The surface energy, minimum direct gap, mean nearest-neighbour distance and ionisation energy of 10 films that contain copper were obtained from r2SCAN calculations run in VASP, and the results are tabulated here.

| crystal | crystal structure | film | surface energy (J/m²) | minimum direct gap (eV) | mean nearest-neighbour distance (Å) | ionisation energy (eV) |
|---|---|---|---|---|---|---|
| CuSi2N3(110) | Cmc2_1 | 14.2 Å | 1.67 | 2.3 | 1.741 | 4.6 |
| CuCl(110) | zinc blende | 7.5 Å | 0.07 | 2.0 | 2.221 | 5.4 |
| LaCuO2(11-20) | R-3m | 5.7 Å | 0.88 | 2.0 | 1.921 | 3.3 |
| InCuSeS(010) | Cc | 4.0 Å | 0.39 | 1.7 | 2.339 | 5.6 |
| InCuTe2(110) | I-42d | 4.5 Å | 0.31 | 1.3 | 2.585 | 4.9 |
| Cu2HgI4(101) | I-42m | 10.8 Å | 0.11 | 1.2 | 2.579 | 5.4 |
| Cu2SiSeS2(010) | Imm2 | 5.5 Å | 0.39 | 0.9 | 2.173 | 4.9 |
| InCuSe2(110) | I-42d | 8.1 Å | 0.42 | 0.9 | 2.417 | 5.2 |
| Cu2O(111) | Pn-3m | 9.8 Å | 0.97 | 0.7 | 1.839 | 4.8 |
| NaCuSe(100) | P4/nmm | 4.0 Å | 0.46 | 0.4 | 2.508 | 2.7 |

The ionisation energy ranged from 2.7 eV for NaCuSe(100) to 5.6 eV for InCuSeS(010). Where the surface energy was higher, the ionisation energy was usually lower. One counterexample was CuSi2N3(110), whose surface energy of 1.67 J/m² was higher than that of NaCuSe(100), at 0.46 J/m². Its ionisation energy, 4.6 eV, was nevertheless higher than the 2.7 eV found for NaCuSe(100).